**Table of crystals of three elements with their density and volume per atom**

The table lists the density and volume per atom of 11 crystals of three elements, calculated with LAK in VASP. The calculations do not produce the mean atomic mass. It follows from the formula.

```
crystal	density (g/cm³)	mean atomic mass (u)	volume per atom (Å³)
CrSO6 (P4/mmm)	3.417	22.5	10.938
GaAlN2 (Pmn2_1)	4.656	31.2	11.120
SnSiO4 (P2)	4.131	35.1	14.122
Ti4WC5 (R-3m)	6.967	43.5	10.376
Sr2NCl (R-3m)	3.978	56.2	23.449
TaMoC2 (P4/mmm)	11.369	75.2	10.988
TaAlFe2 (Heusler)	10.153	79.9	13.069
NbAlRu2 (Heusler)	8.884	80.5	15.047
EuAl2In2 (Imm2)	5.688	87.1	25.430
GaIn6As7 (R3m)	5.224	91.6	29.134
In5Sb3P2 (I-4m2)	5.046	100.1	32.949
```

The smallest volume per atom belongs to Ti4WC5 (10.376 Å³), the largest volume per atom to In5Sb3P2 (32.949 Å³). Crystals with a higher mean atomic mass mostly have a larger volume per atom as well. Compare TaMoC2 with SnSiO4: the mean atomic mass is 75.2 u for TaMoC2 and 35.1 u for SnSiO4, while the volume per atom is 10.988 Å³ and 14.122 Å³. So the crystal with the higher mean atomic mass here has the smaller volume per atom. The 3 crystals that contain indium have a mean volume per atom of 29.171 Å³, the others a mean of 13.639 Å³.